**Calculated surface energy and mean nearest-neighbour distance of films with (11-20) faces that contain nitrogen**

Using PBE in SIESTA 5.4.2, the surface energy and mean nearest-neighbour distance were calculated for 13 films with (11-20) faces that contain nitrogen, and these values make up the table below.

| crystal | crystal structure | film | surface energy (J/m²) | mean nearest-neighbour distance (Å) |
|---|---|---|---|---|
| TaN(11-20) | WC type | 8.7 Å | 3.236 | 2.165 |
| WN(11-20) | WC type | 14.4 Å | 1.867 | 2.167 |
| ZnSnN2(11-20) | P-6m2 | 7.4 Å | 0.908 | 2.093 |
| Ti4C3N(11-20) | R-3m | 7.6 Å | 3.506 | 2.084 |
| Ca2N(11-20) | R-3m | 7.1 Å | 0.964 | 2.241 |
| Ga2PN(11-20) | R3m | 3.6 Å | 0.408 | 1.997 |
| AlN(11-20) | wurtzite | 9.3 Å | 2.411 | 1.860 |
| AlGaAsN(11-20) | P3m1 | 7.2 Å | 0.149 | 2.029 |
| Sr2N(11-20) | R-3m | 7.7 Å | 0.750 | 2.392 |
| InN(11-20) | wurtzite | 9.0 Å | 1.251 | 2.160 |
| MoN(11-20) | WC type | 8.6 Å | 1.971 | 2.129 |
| GaInAsN(11-20) | P3m1 | 5.7 Å | 0.590 | 2.119 |
| Ga2AsN(11-20) | P3m1 | 3.6 Å | 0.085 | 2.019 |

The two ends of the range of mean nearest-neighbour distance are Sr2N(11-20), with the largest mean nearest-neighbour distance of 2.392 Å, and AlN(11-20), with the smallest mean nearest-neighbour distance of 1.860 Å. Knowing the mean nearest-neighbour distance of a crystal in this table does not give a clear indication of its surface energy. In terms of mean nearest-neighbour distance, TaN(11-20) and InN(11-20) are almost the same (2.165 Å against 2.160 Å), whereas their surface energy is clearly different (3.236 J/m² against 1.251 J/m²).